## Computed maximum atomic spin moment and gap between filled and empty levels of point defects in crystals that contain oxygen

The table below lists the maximum atomic spin moment and gap between filled and empty levels of 12 point defects in crystals that contain oxygen, calculated with DD-RSH-CAM in the unnamed code. Atomic positions and cells were taken from a prior relaxation with HSE06.

| crystal | crystal structure | defect | max. spin moment of an atom (μB) | gap between filled and empty levels (eV) |
|---|---|---|---|---|
| KPH2O4 | Fdd2 | Si-doped, cell of 32 atoms | 0.460 | 6.3 |
| Mg2V2O7 | C2/m | O vacancy (2-fold site), cell of 32 atoms | 0.806 | 5.6 |
| In2Ge2O7 | C2/m | B-doped, cell of 33 atoms | 0.454 | 4.3 |
| SrAl4O7 | C2/c | Pb-doped, cell of 48 atoms | 0.315 | 3.9 |
| KZn2BBr2O3 | R32 | As-doped, cell of 36 atoms | 0.263 | 3.9 |
| Nb2O5 | C2/c | Pt-doped, cell of 28 atoms | 0.814 | 3.8 |
| LaVO4 | P2_1/c | P-doped, cell of 24 atoms | 0.763 | 3.4 |
| In2Si2O7 | C2/m | Fe-doped, cell of 44 atoms | 3.807 | 3.4 |
| ZrSiO4 | I4_1/amd | As-doped, cell of 48 atoms | 0.341 | 3.2 |
| Al2O3 | C2/m | As-doped, cell of 60 atoms | 0.357 | 3.2 |
| Li7TaO6 | R3 | Zn-doped, cell of 28 atoms | 0.109 | 2.7 |
| CdSiSnO5 | C2/c | Si vacancy, cell of 47 atoms | 0.517 | 2.3 |

Plotted against each other, the gap between filled and empty levels and the maximum atomic spin moment of these crystals scatter without a clear trend. A mean gap between filled and empty levels of 3.0 eV is found for the 3 crystals that contain silicon, compared with 4.1 eV for all other entries.